## Young's modulus, effective hole mass and transverse speed of sound for a set of crystals that contain calcium

The table below lists the Young's modulus, effective hole mass and transverse speed of sound of 10 crystals that contain calcium, calculated with HSE06 in the unnamed code.

| crystal | structure | Young's modulus (GPa) | hole mass (mₑ) | transverse speed of sound (km/s) |
|---|---|---|---|---|
| CaGeO3 | cubic perovskite | 332 | 0.913 | 5.1 |
| Ca2ScBiO6 | R-3 | 187 | 1.211 | 3.7 |
| Sr4CaO5 | I4/m | 153 | 0.867 | 3.6 |
| CaPbO3 | R-3 | 133 | 2.794 | 2.7 |
| Ba4CaO5 | I4/m | 102 | 0.914 | 2.7 |
| CaMg2Hg3O6 | C2/m | 75 | 1.257 | 1.9 |
| Ca2MgHg3O6 | C2/m | 64 | 1.246 | 1.8 |
| Ca2AuBrO2 | R-3m | 64 | 0.839 | 2.1 |
| CaMgGaAgSe4 | I-4 | 32 | 1.927 | 1.7 |
| Ca2GaAgSe4 | I-42m | 20 | 2.095 | 1.3 |

The highest Young's modulus in the table is found for CaGeO3 (332 GPa), and the lowest Young's modulus for Ca2GaAgSe4 (20 GPa). Where a crystal has a higher transverse speed of sound than another, its Young's modulus is in most cases higher as well.

Exceptions exist, such as Ca2AuBrO2 compared with CaMg2Hg3O6. The transverse speed of sound of Ca2AuBrO2 (2.1 km/s) is higher than that of CaMg2Hg3O6 (1.9 km/s), but its Young's modulus (64 GPa) is lower than 75 GPa. A mean Young's modulus of 57 GPa is obtained for the 3 crystals that contain magnesium, compared with 142 GPa for the others.